Here we list lattice parameter c, density and volume per atom for 6 crystals of the NiAs type. The calculations used PBEsol and were run in VASP 6.6.1.

```
crystal   c (Å)  density (g/cm³)  volume per atom (Å³)
GaSb     7.1971             6.85                23.221
InSb     7.3056             7.07                27.783
AlSb     6.3779             5.34                23.141
IrPb     5.6056            15.99                20.733
MoS      7.0750             7.59                14.001
ZnIr     4.8966            12.74                16.793
```

As a rule of thumb, a larger volume per atom comes with a larger lattice parameter c in this table. Some crystals do not follow it. One exception is IrPb. It has a larger volume per atom than MoS (20.733 Å³ against 14.001 Å³), but its lattice parameter c is smaller (5.6056 Å against 7.0750 Å). 3 crystals in the table contain antimony. Their mean volume per atom is 24.715 Å³, against 17.176 Å³ for the rest.